# Crystals that contain yttrium: density, elastic constant C44, shear modulus and mean nearest-neighbour distance

Listed here are 14 crystals that contain yttrium with their density, elastic constant C44, shear modulus and mean nearest-neighbour distance, as calculated with PBEsol in VASP.

```
crystal	structure	density (g/cm³)	C44 (GPa)	shear modulus (GPa)	mean nearest-neighbour distance (Å)
Ba2YNbO6	Fm-3m	6.140	66	82.14	2.2114
YMgNO	P4/mmm	4.755	120	115.46	2.2502
Y3ScB8	P6/mmm	4.851	172	165.71	2.1132
YScN2	I4_1/amd	5.254	134	137.58	2.2727
LaYBe3As4	P-6m2	4.567	23	31.00	2.3491
Y2Sc3N5	I4/mmm	5.070	141	141.31	2.2590
YGaN2	P-6m2	5.428	92	51.35	2.1673
YPdSb	half-Heusler	7.631	51	48.86	2.8193
YPtAs	half-Heusler	9.372	38	37.71	2.7436
Sr2YFeO6	Fm-3m	5.394	45	61.21	2.0704
Y2CuAgO4	P-6m2	5.498	11	32.77	2.0054
Y4As2Se3	P-6m2	5.130	16	22.88	2.8028
LaYSi	I4/mmm	5.291	9	20.95	3.0626
Y2Se2S	P-6m2	4.219	10	15.46	2.7380
```

A higher elastic constant C44 mostly goes with a higher shear modulus in this table. The shear modulus of LaYBe3As4 is lower than that of Y2CuAgO4 (31.00 GPa against 32.77 GPa), even though LaYBe3As4 has the higher elastic constant C44 (23 GPa against 11 GPa). The shear modulus ranges from 15.46 GPa for Y2Se2S to 165.71 GPa for Y3ScB8.